Mean nearest-neighbour distance, formation energy and density of crystals that contain ruthenium

This entry lists 13 crystals that contain ruthenium together with their mean nearest-neighbour distance, formation energy and density, which I obtained from PBE calculations in VASP 6.6.1. I did not calculate the mean atomic mass. It comes from the chemical formula alone.

```json
[
  {"crystal": "SrRuO3 (Cmcm)", "mean atomic mass (u)": 47.34, "mean nearest-neighbour distance (Å)": 2.116, "formation energy (eV/atom)": -1.77, "density (g/cm³)": 6.35},
  {"crystal": "CoNi2RuSi8 (Cm)", "mean atomic mass (u)": 41.84, "mean nearest-neighbour distance (Å)": 2.337, "formation energy (eV/atom)": -0.39, "density (g/cm³)": 5.10},
  {"crystal": "TaAgRu2 (Heusler)", "mean atomic mass (u)": 122.74, "mean nearest-neighbour distance (Å)": 2.730, "formation energy (eV/atom)": 0.13, "density (g/cm³)": 13.01},
  {"crystal": "Hf3CoRu2As3 (Amm2)", "mean atomic mass (u)": 113.48, "mean nearest-neighbour distance (Å)": 2.541, "formation energy (eV/atom)": -0.76, "density (g/cm³)": 11.86},
  {"crystal": "NbIrRu2 (Heusler)", "mean atomic mass (u)": 121.82, "mean nearest-neighbour distance (Å)": 2.703, "formation energy (eV/atom)": 0.14, "density (g/cm³)": 13.30},
  {"crystal": "Li4Ru3MoP4 (Amm2)", "mean atomic mass (u)": 45.90, "mean nearest-neighbour distance (Å)": 2.436, "formation energy (eV/atom)": -0.61, "density (g/cm³)": 4.89},
  {"crystal": "NbRuW2O8 (Cmmm)", "mean atomic mass (u)": 57.47, "mean nearest-neighbour distance (Å)": 1.993, "formation energy (eV/atom)": -1.94, "density (g/cm³)": 8.40},
  {"crystal": "LiGa2Ru (Heusler)", "mean atomic mass (u)": 61.86, "mean nearest-neighbour distance (Å)": 2.627, "formation energy (eV/atom)": -0.33, "density (g/cm³)": 7.36},
  {"crystal": "RuSi (CsCl type)", "mean atomic mass (u)": 64.58, "mean nearest-neighbour distance (Å)": 2.542, "formation energy (eV/atom)": -0.63, "density (g/cm³)": 8.48},
  {"crystal": "Sr2ZrRuO6 (P4/mbm)", "mean atomic mass (u)": 46.35, "mean nearest-neighbour distance (Å)": 2.152, "formation energy (eV/atom)": -2.55, "density (g/cm³)": 5.80},
  {"crystal": "SrRuN2 (P4/nmm)", "mean atomic mass (u)": 54.18, "mean nearest-neighbour distance (Å)": 2.102, "formation energy (eV/atom)": -0.14, "density (g/cm³)": 6.17},
  {"crystal": "AlRuO3 (cubic perovskite)", "mean atomic mass (u)": 35.21, "mean nearest-neighbour distance (Å)": 2.005, "formation energy (eV/atom)": -1.09, "density (g/cm³)": 5.75},
  {"crystal": "Nb2RuN3 (P-62m)", "mean atomic mass (u)": 54.82, "mean nearest-neighbour distance (Å)": 2.184, "formation energy (eV/atom)": -0.39, "density (g/cm³)": 8.61}
]
```

The highest density here belongs to NbIrRu2, at 13.30 g/cm³. At the other end is Li4Ru3MoP4, with 4.89 g/cm³. There is a tendency for the mean atomic mass to be higher in crystals whose density is higher, but it does not hold for every pair. An exception I find is AlRuO3, whose density (5.75 g/cm³) is higher than that of Li4Ru3MoP4 (4.89 g/cm³) while its mean atomic mass (35.21 u) is lower than that of Li4Ru3MoP4 (45.90 u). Its heavier atoms would make Li4Ru3MoP4 denser than AlRuO3, but the larger volume per atom of Li4Ru3MoP4, 15.6 Å³ against 10.2 Å³, reverses this. The 3 crystals that contain niobium have a mean density of 10.10 g/cm³, the others one of 7.48 g/cm³.

Keep in mind that calculations of this kind do not establish that the crystals can be made. Some exist only on paper.